**Volumes per atom in a set of crystals that contain selenium**

The volumes per atom tabulated here were calculated for 10 crystals that contain selenium. The calculations used rVV10 and were run in the unnamed plane-wave code. Of the quantities tabulated, only the mean atomic mass is obtained from the formula rather than calculated.

| crystal | structure | volume per atom (Å³) | mean atomic mass (u) |
|---|---|---|---|
| PtSe2 | CdI2 type | 21.78 | 117.67 |
| Bi4Se3S3 | Pm | 27.78 | 116.90 |
| NbWTe2SeS | P3m1 | 23.96 | 107.16 |
| IrRuSe4 | P2/m | 20.86 | 101.53 |
| MoTeSe | P6_3mc | 23.78 | 100.84 |
| NbWMo2Se8 | P-6m2 | 21.72 | 91.70 |
| Ti2WTe2Se2S2 | P3m1 | 23.25 | 84.09 |
| GeSe | R3m | 24.66 | 75.80 |
| Ga2Se3S2 | Cm | 24.28 | 62.93 |
| Ge3Se2S4 | P-3m1 | 21.50 | 56.01 |

The mean atomic mass and the volume per atom do not appear to be related in any consistent way here.